Below are the Poisson's ratio, mean nearest-neighbour distance and Drude plasma energy of 7 crystals with the bcc structure, all calculated with r2SCAN in VASP 6.6.1.

```
crystal  Poisson's ratio  mean nearest-neighbour distance (Å)  Drude plasma energy (eV)
V                   0.43                                 2.59                      8.18
Mo                  0.30                                 2.73                      8.63
Tl                  0.41                                 3.39                      8.39
Nb                  0.44                                 2.87                      9.15
Ta                  0.35                                 2.87                      8.81
Cr                  0.30                                 2.44                      7.22
Fe                  0.34                                 2.48                      6.95
```

The largest mean nearest-neighbour distance belongs to Tl (3.39 Å), while Cr has the smallest (2.44 Å). On the whole, the Drude plasma energy rises with the mean nearest-neighbour distance in this table. Against this, Tl has a larger mean nearest-neighbour distance than Nb (3.39 Å against 2.87 Å), while its Drude plasma energy is lower: 8.39 eV against 9.15 eV.